## Minimum direct gap, formation energy and effective hole mass in a set of crystals of four elements

This table collects calculated minimum direct gap, formation energy and effective hole mass for 10 crystals of four elements, obtained with PBEsol in VASP.

```
crystal     structure  minimum direct gap (eV)  formation energy (eV/atom)  hole mass (mₑ)
LaIn2SbO6       P-3m1                    2.292                     -1.9561             1.6
Ca2ZrPtO6        C2/m                    1.488                     -2.5227             2.7
ZnPb3Se2S2       P3m1                    1.425                     -0.3868             0.6
YSc2Ga3N6        P3m1                    1.293                     -1.0289             0.6
Sr2YInSe5      Cmc2_1                    1.262                     -1.6056             0.5
Ti2SiPb3O9     P4/mmm                    1.146                     -2.2614             0.4
LaTaN2O          Fmmm                    0.779                     -2.0837             0.3
Y6ScInN8         R-3m                    0.772                     -1.6420             0.6
SrCdSbF        P4/nmm                    0.699                     -1.7749             0.3
Hf2NiPtGe2      P-4m2                    0.639                     -0.8829             0.5
```

The formation energy of ZnPb3Se2S2, -0.3868 eV/atom, is the highest value in the table, and that of Ca2ZrPtO6, -2.5227 eV/atom, is the lowest. No clear connection between the minimum direct gap and the formation energy can be seen in this table. Grouping the crystals shows that the 4 which contain oxygen reach a mean formation energy of -2.2060 eV/atom, against -1.2202 eV/atom for the others.